The 8 crystals that contain silicon in the table were treated with PBE in VASP 6.6.1, and their density and volume per atom are given as calculated. The column of mean atomic mass is fixed by the composition and does not depend on the calculations.

| crystal | structure | density (g/cm³) | mean atomic mass (u) | volume per atom (Å³) |
|---|---|---|---|---|
| Si2I | P4/mmm | 4.26 | 61.02 | 23.8 |
| HfSi5 | F-43m | 5.96 | 53.15 | 14.8 |
| HfSi3 | Cu3Au type | 6.96 | 65.69 | 15.7 |
| Hf2SiO6 | C222 | 4.27 | 53.45 | 20.8 |
| SiBr5 | P-62m | 4.15 | 71.27 | 28.5 |
| SiGe5 | P-6m2 | 5.81 | 65.21 | 18.6 |
| WSi2 | Cmmm | 6.66 | 80.00 | 20.0 |
| SiSn7 | P-43m | 5.18 | 107.38 | 34.4 |

The volume per atom broadly decreases as the density increases across the table. One departure from this trend concerns SiSn7 and Si2I. Although the density of SiSn7 is higher (5.18 g/cm³ versus 4.26 g/cm³), its volume per atom is larger (34.4 Å³ versus 23.8 Å³).

Density is mean atomic mass divided by volume per atom, so the heavier atoms of SiSn7 (107.38 u on average, against 61.02 u for Si2I) make it denser than Si2I even though each of its atoms occupies more volume. No crystal in the table exceeds HfSi3 in density, at 6.96 g/cm³, and none falls below SiBr5, at 4.15 g/cm³. PBE tends to give slightly larger volumes than measured, which makes the densities slightly too low.